**The mean nearest-neighbour distance, density and band gap of crystals of space group C2, as calculated**

Below, the mean nearest-neighbour distance, density and band gap are listed for 13 crystals of space group C2. These values were obtained from calculations with r2SCAN in GPAW.

```
crystal      mean nearest-neighbour distance (Å)  density (g/cm³)  band gap (eV)
TaNbP2                                     2.534            8.780           0.00
ZrHfSi2Ge2                                 2.680            7.645           0.00
Ti3TaSi4Ge4                                2.549            6.721           0.00
Ti2SiGe3                                   2.597            6.164           0.00
In5As3N2                                   2.321            6.151           0.00
ZrTiSi2Ge2                                 2.639            5.828           0.00
AlInHgTe2S2                                2.458            5.282           1.20
In5As3P2                                   2.585            5.237           0.45
Cd4P6ICl                                   2.434            4.706           1.45
K2Hg3Ge2S8                                 2.394            4.528           1.83
YScSi2O7                                   1.731            3.735           5.32
Si2SnO6                                    1.659            3.567           4.20
ZrSi2O6                                    1.661            2.932           5.93
```

- The mean band gap is 5.15 eV among the 3 crystals that contain oxygen and 0.49 eV among the others.
- Where the density is higher, the band gap is mostly smaller.
- Against this tendency, AlInHgTe2S2 has a higher density than In5As3P2 (5.282 g/cm³ against 5.237 g/cm³) and still a larger band gap (1.20 eV against 0.45 eV).

These results say nothing about whether each crystal can be made, and some of the crystals exist only on paper.